Results for crystals of space group Pm that contain selenium: volume per atom and lattice parameter b

This brief records the volume per atom and lattice parameter b calculated for 9 crystals of space group Pm that contain selenium. All values came from PBE+D3(BJ) calculations run in VASP.

| crystal | volume per atom (Å³) | b (Å) |
|---|---|---|
| ZrHfTe2Se2 | 26.495 | 3.7987 |
| W2Sn2Se7S | 24.953 | 3.5038 |
| HfTiTe2Se2 | 24.719 | 3.6781 |
| HfVTe2Se2 | 23.937 | 3.6304 |
| ZrVTe2Se2 | 23.810 | 3.6307 |
| ZrMoTe2Se2 | 23.784 | 3.5384 |
| Mo4Te5Se3 | 22.837 | 3.3740 |
| TiVTe2Se2 | 22.182 | 3.5195 |
| TaGaSe2S2 | 21.963 | 3.5013 |

Of all entries, ZrHfTe2Se2 gave the largest lattice parameter b (3.7987 Å) and Mo4Te5Se3 the smallest (3.3740 Å). Where the lattice parameter b was larger, the volume per atom was usually larger too. ZrVTe2Se2 and W2Sn2Se7S went against this tendency. ZrVTe2Se2 had the larger lattice parameter b (3.6307 Å against 3.5038 Å), yet its volume per atom (23.810 Å³) was smaller than that of W2Sn2Se7S (24.953 Å³). The series TiVTe2Se2 3.5195 Å, ZrVTe2Se2 3.6307 Å, HfVTe2Se2 3.6304 Å differed in one element only, taken down a group, yet the lattice parameter b went up at some steps and down at others.